The density of states near the Fermi level and Fermi velocity of 7 crystals of space group Cmmm that contain molybdenum appear in the table that follows. They come from calculations with r2SCAN, carried out in VASP 6.6.1. It should be borne in mind that the atomic positions and cell shapes come from a prior relaxation with PBE. The mean atomic mass listed here is fixed by the formula and is not part of the computed data.

```
crystal  mean atomic mass (u)  DOS within 0.2 eV of the Fermi level (states/eV per atom)  mean Fermi velocity (×10⁵ m/s)
TiMo3                      84                                                       0.84                             4.5
TiMo                       72                                                       1.16                             4.5
ReMo                      141                                                       0.84                             7.3
NbMo3                      95                                                       0.47                             7.1
WMo                       140                                                       0.48                             8.1
AgMo3                      99                                                       0.64                             5.9
TaMo3                     117                                                       0.44                             7.0
```

As a general tendency, where the Fermi velocity is higher, the mean atomic mass is higher too. Compare NbMo3 with AgMo3: NbMo3 has the higher Fermi velocity, 7.1 ×10⁵ m/s as against 5.9 ×10⁵ m/s, and yet its mean atomic mass (95 u) is lower than that of AgMo3 (99 u).